Computed lattice parameter c and density of crystals of space group Cc that contain nitrogen

Collected below are the lattice parameter c and density of 6 crystals of space group Cc that contain nitrogen, obtained from PET-OMAD-S+D3(BJ) calculations carried out with UPET. Only the mean atomic mass is independent of the calculations. It is obtained from the formula of each crystal.

| crystal | c (Å) | mean atomic mass (u) | density (g/cm³) |
|---|---|---|---|
| PNO | 4.5927 | 20.3 | 2.8 |
| AsNO | 4.8586 | 35.0 | 3.9 |
| Si3Ge3N8 | 5.7492 | 29.6 | 4.3 |
| Zn3AlGaN4 | 5.6076 | 38.8 | 4.7 |
| Zn3GaBN4 | 5.2704 | 37.0 | 5.1 |
| Ge2SiN4 | 5.7612 | 32.8 | 5.2 |

At the upper end of the lattice parameter c values stands Ge2SiN4 with 5.7612 Å. The lower end is held by PNO, with 4.5927 Å. A larger lattice parameter c generally goes along with a higher density in this table. The tendency is not without exceptions. Thus Si3Ge3N8 has a larger lattice parameter c than Zn3GaBN4 (5.7492 Å against 5.2704 Å), yet its density is lower: 4.3 g/cm³ compared with 5.1 g/cm³.